Computed densities of states near the Fermi level for crystals of space group P4/mbm

Below are 6 crystals of space group P4/mbm. The densities of states near the Fermi level shown for them are LDA results from Quantum ESPRESSO. The mean atomic mass is not a calculated result. It follows directly from the formula.

| crystal | DOS within 0.2 eV of the Fermi level (states/eV per atom) | mean atomic mass (u) |
|---|---|---|
| Ca2Au2Pb | 0.396 | 136.3 |
| La3Si2 | 1.125 | 94.6 |
| Ti2WSi2 | 0.402 | 67.1 |
| Ti2TaSi2 | 0.427 | 66.6 |
| SrNbO3 | 0.245 | 45.7 |
| Ti2VSi2 | 0.535 | 40.6 |

Sorting by mean atomic mass does not sort the density of states near the Fermi level. The two look unrelated in this set of crystals. La3Si2 has the highest density of states near the Fermi level here, 1.125 states/eV per atom. SrNbO3 has the lowest, 0.245 states/eV per atom.